### Table of surface energy, band gap and ionisation energy for films that contain arsenic

Below are 12 films that contain arsenic with their surface energy, band gap and ionisation energy. The values come from calculations with PBEsol, run in GPAW.

```
crystal             crystal structure   film  surface energy (J/m²)  band gap (eV)  ionisation energy (eV)
AlInSbAs(11-20)                   R3m  3.9 Å                  0.359          0.945                    4.93
Ga3InSbAs3(010)                    Cm  4.2 Å                  0.471          1.435                    5.14
In3As2N(100)                     Imm2  4.0 Å                  0.487          1.551                    5.28
MgGeAs2(110)                    I-42d  4.2 Å                  0.565          1.089                    5.41
Mg2AsI(11-20)                    P3m1  6.2 Å                  0.587          0.803                    4.88
GaIn3As4(010)                      Cm  6.3 Å                  0.600          0.316                    4.95
Al2InAs3(100)                   I-4m2  4.1 Å                  0.600          1.578                    5.34
Ga5SbAs4(010)                      Cm  8.1 Å                  0.625          0.848                    4.89
AlGa4SbAs4(010)                    Cm  8.1 Å                  0.668          0.876                    4.97
Al2Ga2InAs5(11-20)                R3m  6.1 Å                  0.719          0.238                    5.15
B3BiSbAs(11-20)                  P3m1  7.3 Å                  1.103          0.159                    4.66
BAs(110)                  zinc blende  6.7 Å                  1.684          0.361                    5.26
```

Crystals with a higher surface energy mostly have a smaller band gap. The tendency does not hold for Al2InAs3(100) and AlInSbAs(11-20). The surface energy of Al2InAs3(100) is higher (0.600 J/m², against 0.359 J/m² for AlInSbAs(11-20)). Its band gap is larger (1.578 eV, against 0.945 eV). Mean surface energy of the 6 crystals that contain indium: 0.539 J/m². Mean surface energy of the others: 0.872 J/m².